Below: work function, surface energy and mean nearest-neighbour distance for 9 films with (11-20) faces that contain nickel, as calculated with r2SCAN in the unnamed code.

```
crystal            crystal structure   film  work function (eV)  surface energy (J/m²)  mean nearest-neighbour distance (Å)
NiBi(11-20)                NiAs type  4.1 Å                3.95                  0.563                               2.5626
AlNi(11-20)                     R-3m  5.5 Å                4.33                  1.859                               2.4101
Ni4PdPt2(11-20)                  R3m  6.6 Å                4.64                  2.031                               2.4645
NiTe(11-20)                NiAs type  6.0 Å                4.76                  0.512                               2.5150
ZnNiSe2(11-20)                  R-3m  5.4 Å                4.77                  0.695                               2.4331
Al3Ni2(11-20)                  P-3m1  8.0 Å                4.80                  1.884                               2.3975
Al6Ni2CuPt(11-20)               P3m1  8.2 Å                4.81                  1.606                               2.4191
CoNiAs2(11-20)                 P-3m1  3.6 Å                4.97                  0.657                               2.2978
NiS(11-20)                       R3m  4.7 Å                5.25                  0.766                               2.2056
```

Of the crystals in the table, NiBi(11-20) had the largest mean nearest-neighbour distance (2.5626 Å) and NiS(11-20) the smallest mean nearest-neighbour distance (2.2056 Å). In most cases, a crystal with a larger work function showed a smaller mean nearest-neighbour distance. NiTe(11-20) and AlNi(11-20) were one exception. Although NiTe(11-20) had the larger work function (4.76 eV, against 4.33 eV for AlNi(11-20)), its mean nearest-neighbour distance of 2.5150 Å was larger than the 2.4101 Å of AlNi(11-20).